Here are 10 crystals of four elements with their mean nearest-neighbour distance, density and density of states near the Fermi level. The values were calculated with LDA, using GPAW 26.7.0. Only the mean atomic mass is not a calculated value here. It is taken from the formula of each crystal.

```
crystal,mean nearest-neighbour distance (Å),mean atomic mass (u),density (g/cm³),DOS within 0.2 eV of the Fermi level (states/eV per atom)
ScHfGaAu (F-43m),2.8662,122.5,11.2,1.27
NbAgIrMo (Pmm2),2.7545,122.2,13.4,0.76
WMoP2I2 (P-6m2),2.5936,99.3,8.5,0.57
HfNbPb2O6 (P4/mmm),2.1721,78.2,9.8,0.35
Sr2TiMnSe6 (Fm-3m),2.5967,75.2,5.5,0.48
TiTaSi2Ge2 (F222),2.5644,71.7,8.2,0.27
Sc2ZrAs2Se2 (Pmmm),2.6415,69.8,5.5,0.38
Ni3PdSiGe3 (Pm),2.3243,66.1,8.3,0.31
Ti3Co3Si2Ge (P-62m),2.3748,49.9,6.6,0.73
GaBAsN (P3m1),2.0616,42.4,5.2,0.22
```

ScHfGaAu has the largest mean nearest-neighbour distance in the table, at 2.8662 Å. The smallest mean nearest-neighbour distance belongs to GaBAsN, at 2.0616 Å. On the whole, the density of states near the Fermi level goes up with the mean nearest-neighbour distance: where the mean nearest-neighbour distance is larger, the density of states near the Fermi level is mostly higher too.

Compare Sc2ZrAs2Se2 with Ti3Co3Si2Ge: the mean nearest-neighbour distance is 2.6415 Å for Sc2ZrAs2Se2 and 2.3748 Å for Ti3Co3Si2Ge, so Sc2ZrAs2Se2 has the larger mean nearest-neighbour distance. Even so, its density of states near the Fermi level of 0.38 states/eV per atom is lower than the 0.73 states/eV per atom of Ti3Co3Si2Ge. Likewise, TiTaSi2Ge2 has a larger mean nearest-neighbour distance than HfNbPb2O6 (2.5644 Å and 2.1721 Å), but the density of states near the Fermi level of TiTaSi2Ge2 is lower than that of HfNbPb2O6, with 0.27 states/eV per atom against 0.35 states/eV per atom. LDA usually gives volumes slightly smaller than measured ones, and so densities slightly too high.